Below are effective electron mass, effective hole mass and volume per atom for 13 crystals that contain magnesium. The values were computed with PBE, using Quantum ESPRESSO. Mean atomic mass is fixed by the formula and is not a calculated quantity.

| crystal | structure | mean atomic mass (u) | electron mass (mₑ) | hole mass (mₑ) | volume per atom (Å³) |
|---|---|---|---|---|---|
| MgTe | wurtzite | 75.95 | 0.2 | 0.5 | 34.48 |
| SrMgBr4 | P4/mmm | 71.92 | 0.3 | 0.8 | 30.52 |
| MgZnCd2Se4 | I-4 | 78.80 | 0.1 | 0.3 | 27.38 |
| MgZn2CdSe4 | P-42m | 72.92 | 0.1 | 0.3 | 25.84 |
| Mg2Cd3SeS4 | R3m | 59.31 | 0.2 | 0.5 | 25.63 |
| MgAl2Se4 | spinel | 56.31 | 0.4 | 0.6 | 22.79 |
| Mg2Zn3SeS4 | R3m | 45.20 | 0.2 | 0.6 | 21.94 |
| MgS | rock salt | 28.18 | 0.3 | 0.5 | 17.86 |
| Li2MgTa2O7 | I4/mmm | 42.67 | 0.5 | 2.0 | 11.86 |
| MgZnSn2O6 | R3 | 42.31 | 0.2 | 2.2 | 11.82 |
| MgSiO3 | P2_1/c | 20.08 | 0.4 | 6.9 | 10.81 |
| Mg4ZnO5 | C2/m | 24.26 | 0.3 | 1.3 | 9.73 |
| Mg4ZnO5 | I4/mmm | 24.26 | 0.3 | 0.9 | 9.71 |

- As a tendency, effective hole mass is smaller in crystals whose mean atomic mass is higher.
- Against the tendency: mean atomic mass 71.92 u for SrMgBr4 and 28.18 u for MgS, effective hole mass 0.8 mₑ and 0.5 mₑ. The effective hole mass of SrMgBr4 is thus larger despite its higher mean atomic mass.
- Mean effective hole mass: 2.7 mₑ for the 5 crystals that contain oxygen, 0.5 mₑ for the rest.